## Point defects in crystals that contain oxygen: calculated maximum gap near the Fermi level and maximum atomic spin moment

This table holds the maximum gap near the Fermi level and maximum atomic spin moment that I calculated for 18 point defects in crystals that contain oxygen. The calculations were done with r2SCAN+D3(BJ)-ATM in the unnamed plane-wave code. The geometries had been relaxed with r2SCAN before I ran these calculations.

<table>
<tr><th>crystal</th><th>crystal structure</th><th>defect</th><th>max. gap near the Fermi level (eV)</th><th>max. spin moment of an atom (μB)</th></tr>
<tr><td>SrRuP2O8</td><td>C2/m</td><td>Si-doped, cell of 36 atoms</td><td>0.853</td><td>1.43</td></tr>
<tr><td>ThO2</td><td>Pnma</td><td>Th vacancy, cell of 23 atoms</td><td>3.194</td><td>0.87</td></tr>
<tr><td>Al3GaO6</td><td>Cm</td><td>Al vacancy (site 2 of 3), cell of 29 atoms</td><td>3.364</td><td>0.74</td></tr>
<tr><td>GeSnO4</td><td>P2/c</td><td>Sn vacancy, cell of 23 atoms</td><td>1.169</td><td>0.70</td></tr>
<tr><td>Ba2LaNbO6</td><td>C2/m</td><td>La vacancy, cell of 39 atoms</td><td>2.473</td><td>0.60</td></tr>
<tr><td>YScSi2O7</td><td>C2</td><td>Al-doped, cell of 33 atoms</td><td>4.731</td><td>0.54</td></tr>
<tr><td>SrBiClO2</td><td>Cmcm</td><td>16.7% Se</td><td>3.200</td><td>0.52</td></tr>
<tr><td>Sr2Ti3O8</td><td>C2/m</td><td>In-doped, cell of 26 atoms</td><td>2.311</td><td>0.47</td></tr>
<tr><td>Os3Sn15O14</td><td>Cm</td><td>Sn vacancy (site 5 of 11), cell of 31 atoms</td><td>0.546</td><td>0.32</td></tr>
<tr><td>MgTiO3</td><td>–</td><td>Mg-on-Ti antisite, sheet, cell of 30 atoms</td><td>3.176</td><td>0.30</td></tr>
<tr><td>Na2CO3</td><td>C2/m</td><td>12.5% B</td><td>4.476</td><td>0.25</td></tr>
<tr><td>ScGaO3</td><td>Cm</td><td>Cd-doped, cell of 30 atoms</td><td>3.236</td><td>0.23</td></tr>
<tr><td>Li2PNO2</td><td>Cmc2_1</td><td>N interstitial, cell of 49 atoms</td><td>3.793</td><td>0.21</td></tr>
<tr><td>Zr2HfTiO8</td><td>P2</td><td>F-doped, cell of 48 atoms</td><td>3.342</td><td>0.21</td></tr>
<tr><td>KPd2O3</td><td>R-3m</td><td>Sr-doped, cell of 48 atoms</td><td>0.231</td><td>0.19</td></tr>
<tr><td>La2Ti2O7</td><td>Cmc2_1</td><td>Nb-doped, cell of 44 atoms</td><td>2.967</td><td>0.17</td></tr>
<tr><td>LuVO4</td><td>I4_1/a</td><td>Sn-doped, cell of 24 atoms</td><td>2.728</td><td>0.15</td></tr>
<tr><td>Ba2TaBiO6</td><td>R-3</td><td>Ta-on-Ba antisite, cell of 40 atoms</td><td>2.110</td><td>0.08</td></tr>
</table>

I find the largest maximum atomic spin moment for Si-doped SrRuP2O8 (1.43 μB) and the smallest for the Ta-on-Ba antisite in Ba2TaBiO6 (0.08 μB). I see no clear relation between the maximum atomic spin moment and the maximum gap near the Fermi level in this table.